Values of effective hole mass and minimum direct gap in single layers

For 6 single layers, the effective hole mass and minimum direct gap given below were calculated with LDA using GPAW. Before these calculations, the structures had been relaxed using PBE+D3(BJ).

```
crystal     hole mass (mₑ)  minimum direct gap (eV)
Sn3Se5S              0.377                      1.2
ScBiSb2Te6           0.884                      1.2
GeSn2Se4S2           0.367                      0.3
BiAsTeSe2            0.655                      1.1
PtSnSeS3             0.491                      1.5
GeSn3Se4S4           0.948                      0.5
```

PtSnSeS3 shows the largest minimum direct gap in the table (1.5 eV), while GeSn2Se4S2 shows the smallest minimum direct gap (0.3 eV). No consistent trend connects the minimum direct gap with the effective hole mass in this table.